# Computed density of states near the Fermi level, distance to the site's neighbours and change in volume per atom, point defects in crystals that contain silicon

For 12 point defects in crystals that contain silicon, the table gives the density of states near the Fermi level, distance to the site's neighbours and change in volume per atom as calculated with PBEsol in the unnamed code.

```
crystal	crystal structure	defect	DOS within 0.4 eV of the Fermi level (states/eV per atom)	mean distance to neighbours (Å)	change in volume (%)
Fe11Si5	Pm-3m	5% Sb	0.79	2.498	1.4
HfNi2Si2	I4/mmm	10% Cu	0.50	2.290	0.4
TiSiGe	Fdd2	Ga-doped, cell of 36 atoms	0.38	2.734	0.6
NiSi	P2_13	6.25% Sn	0.37	2.553	2.8
Co3NiSi3Ge	R3	Cu-doped, cell of 32 atoms	0.34	2.548	-0.6
TaNbWSi6	P2	In-doped, cell of 36 atoms	0.31	2.875	1.8
ZrReSi	P-62m	Hf-doped, cell of 27 atoms	0.27	2.847	-0.2
W5Si6Ge4	Cm	Zn-doped, cell of 30 atoms	0.23	2.651	-0.1
Pd2Si	P-62m	11.1% Ge	0.20	2.614	0.7
W4MoSi10	Fmmm	Re-doped, cell of 45 atoms	0.13	2.609	-0.2
Si7Sn3	R3m	4.76% As	0.13	2.515	0.3
SiGe6Sn	R3m	Al-doped, cell of 32 atoms	0.13	2.454	0.2
```

We find no clear link between density of states near the Fermi level and distance to the site's neighbours in these data. For the 3 crystals that contain nickel, the mean distance to the site's neighbours is 2.464 Å. For all others it is 2.644 Å. The distance to the site's neighbours ranges from 2.290 Å for HfNi2Si2 with 10% Cu to 2.875 Å for In-doped TaNbWSi6.